Summary: Poisson's ratio and longitudinal speed of sound of crystals of three elements

Using the unnamed code with PBEsol, I calculated the Poisson's ratio and longitudinal speed of sound of 17 crystals of three elements, and these are the values.

\begin{tabular}{lrr}
\hline
crystal & Poisson's ratio & longitudinal speed of sound (km/s) \\
\hline
TiNbSi4 (F222) & 0.193 & 8.325 \\
Ta5Nb3N8 (Amm2) & 0.240 & 7.125 \\
WPN (P3m1) & 0.258 & 6.655 \\
YNi2Si2 (I4/mmm) & 0.284 & 6.443 \\
V2CrRh5 (Amm2) & 0.280 & 6.395 \\
YWO4 (Cmmm) & 0.335 & 6.307 \\
MgIn2O4 (spinel) & 0.315 & 6.114 \\
GaIn4N5 (R-3m) & 0.297 & 6.014 \\
RuWSi (half-Heusler) & 0.342 & 5.738 \\
LiYGe (P6\_3mc) & 0.167 & 5.465 \\
FeRu5Sn6 (C2/m) & 0.317 & 5.033 \\
Ca3SiSe (Imma) & 0.338 & 4.592 \\
Na3ClF2 (C2/c) & 0.235 & 4.340 \\
MgHg2S3 (Imm2) & 0.373 & 3.688 \\
CdAg2Au (P-3m1) & 0.387 & 3.535 \\
AlIn2Sb3 (P-3m1) & 0.402 & 3.382 \\
Hg2SeS (P3m1) & 0.377 & 3.086 \\
\hline
\end{tabular}

TiNbSi4 has the highest longitudinal speed of sound in the table (8.325 km/s), and Hg2SeS has the lowest longitudinal speed of sound (3.086 km/s). The Poisson's ratio and the longitudinal speed of sound tend to run against each other: a higher Poisson's ratio mostly comes with a lower longitudinal speed of sound. One exception is YWO4: its Poisson's ratio is higher than that of Na3ClF2 (0.335 against 0.235), yet its longitudinal speed of sound is higher (6.307 km/s against 4.340 km/s). Taking the 3 crystals that contain nitrogen separately, I get a mean longitudinal speed of sound of 6.598 km/s. The other crystals average 5.175 km/s.